The table gives basal-plane Drude plasma energy and formation energy for 8 crystals of three elements, calculated with PBEsol in the unnamed code.

<table>
<tr><th>crystal</th><th>structure</th><th>basal-plane Drude plasma energy (eV)</th><th>formation energy (eV/atom)</th></tr>
<tr><td>TiSiC</td><td>I-4m2</td><td>2.779</td><td>-0.047</td></tr>
<tr><td>Ta2AsP</td><td>P-6m2</td><td>1.692</td><td>-0.819</td></tr>
<tr><td>TaWC2</td><td>P3m1</td><td>3.418</td><td>0.306</td></tr>
<tr><td>NiAgRu2</td><td>P4/mmm</td><td>7.058</td><td>0.510</td></tr>
<tr><td>CaPd2P2</td><td>I4/mmm</td><td>4.452</td><td>-0.926</td></tr>
<tr><td>TiAl2Ag</td><td>P3m1</td><td>3.874</td><td>-0.059</td></tr>
<tr><td>In2AsN</td><td>R3m</td><td>2.366</td><td>0.136</td></tr>
<tr><td>HfTa2C3</td><td>P-3m1</td><td>6.265</td><td>-0.822</td></tr>
</table>

NiAgRu2 has the highest basal-plane Drude plasma energy in the table, 7.058 eV. The lowest belongs to Ta2AsP, with 1.692 eV. In these data, basal-plane Drude plasma energy does not follow formation energy in any clear way. For Ta2AsP and HfTa2C3 the formation energies are nearly equal, -0.819 eV/atom and -0.822 eV/atom, while the basal-plane Drude plasma energies differ clearly, 1.692 eV and 6.265 eV.